# Calculated maximum atomic spin moment and maximum gap near the Fermi level of point defects in crystals that contain aluminium

The maximum atomic spin moment and maximum gap near the Fermi level of 6 point defects in crystals that contain aluminium are given in the table below. None of these values is measured: each was calculated with PBE+D3 in Quantum ESPRESSO. Prior to the calculations reported here, each structure was relaxed with PBE.

| crystal | crystal structure | defect | max. spin moment of an atom (μB) | max. gap near the Fermi level (eV) |
|---|---|---|---|---|
| Zn2Al3GaO8 | R-3m | Cu-doped, cell of 28 atoms | 0.6 | 2.300 |
| AlGa3O6 | R3 | Ga vacancy (site 1 of 3), cell of 39 atoms | 0.4 | 2.717 |
| Al2O3 | R-3c | Al vacancy, cell of 39 atoms | 0.4 | 5.484 |
| Al3GaO6 | R-3 | Al vacancy (site 1 of 2), cell of 39 atoms | 0.3 | 4.341 |
| Al2S3 | P6_1 | As-doped, cell of 30 atoms | 0.3 | 1.435 |
| AlN | wurtzite | H interstitial, cell of 49 atoms | 0.1 | 3.274 |

Looking at the maximum gap near the Fermi level, the two ends of the range are the Al vacancy in Al2O3 at 5.484 eV and As-doped Al2S3 at 1.435 eV. No clear trend links the maximum gap near the Fermi level to the maximum atomic spin moment in this set of results.